We calculated the volume per atom and formation energy of 9 crystals of space group R-3m with RPBE, using VASP, and collected the results in the table. You can get the mean atomic mass from the formula alone, without any calculation of the crystal.

| crystal | volume per atom (Å³) | mean atomic mass (u) | formation energy (eV/atom) |
|---|---|---|---|
| MgO2 | 10.665 | 18.8 | -1.491 |
| Hf2PN | 14.972 | 100.5 | -1.250 |
| Ti2PN | 12.634 | 35.2 | -1.198 |
| Pb7Se3S4 | 29.394 | 129.7 | -0.513 |
| Ni3SnPbS2 | 18.395 | 80.9 | -0.293 |
| AlCo | 12.683 | 43.0 | -0.234 |
| B13C2 | 7.591 | 11.0 | -0.096 |
| Si2B13 | 9.206 | 13.1 | 0.249 |
| Ge2B13 | 9.529 | 19.1 | 0.329 |

As a rule, the higher the mean atomic mass, the larger the volume per atom, though not without exceptions. One pair that goes against it is Hf2PN (mean atomic mass 100.5 u, volume per atom 14.972 Å³) and Ni3SnPbS2 (mean atomic mass 80.9 u, volume per atom 18.395 Å³). Hf2PN has the higher mean atomic mass, yet its volume per atom is smaller. Pb7Se3S4 has the largest volume per atom, 29.394 Å³, and B13C2 the smallest, 7.591 Å³.